### Crystals that contain caesium: calculated net spin moments per atom

For 18 crystals that contain caesium I calculated the net spin moments per atom with r2SCAN, running the calculations in VASP. The results are in the table that follows. The crystal structures used here had already been relaxed with PBE+U. The mean atomic mass is given by the formula and does not depend on the calculations.

| crystal | net moment per atom (μB) | mean atomic mass (u) |
|---|---|---|
| Cs2KMnF6 (I4/mmm) | 0.40 | 47.4 |
| CsVMnF6 (Imma) | 0.00 | 39.2 |
| Cs3LiCrO4 (C2/c) | 0.22 | 58.0 |
| Cs3RbCo2O5 (C2/c) | 0.00 | 62.0 |
| Cs4MnCuF8 (I4/mcm) | 0.43 | 57.3 |
| CsVS2O6 (Cc) | 0.20 | 34.4 |
| CsMn3P5O19 (Cm) | 0.32 | 27.0 |
| Cs2MnCuF6 (R3m) | 0.10 | 49.8 |
| CsRb2Ni2F9 (P6_3/mmc) | 0.14 | 42.3 |
| Cs4Mn3CdF12 (R-3m) | 0.25 | 51.8 |
| CsFeNiF5 (Imma) | 0.25 | 42.8 |
| CsSc2CrF10 (Pmma) | 0.00 | 33.2 |
| CsScMn2F10 (Pmma) | 0.57 | 34.1 |
| CsMnFeF6 (Imma) | 0.00 | 39.7 |
| CsNiPdF5 (Imma) | 0.00 | 49.1 |
| Cs2RbNiF5 (P4/mbm) | 0.22 | 56.1 |
| Cs2CrAg3O4 (Ibam) | 0.19 | 70.5 |
| CsMnAlF6 (Imma) | 0.00 | 36.5 |

Compare CsVS2O6 with CsScMn2F10. With 34.4 u and 34.1 u, the two are almost alike in mean atomic mass, yet the net spin moment per atom is 0.20 μB for CsVS2O6 and 0.57 μB for CsScMn2F10. If I sort the crystals by mean atomic mass, the net spin moments per atom show no clear pattern along the list.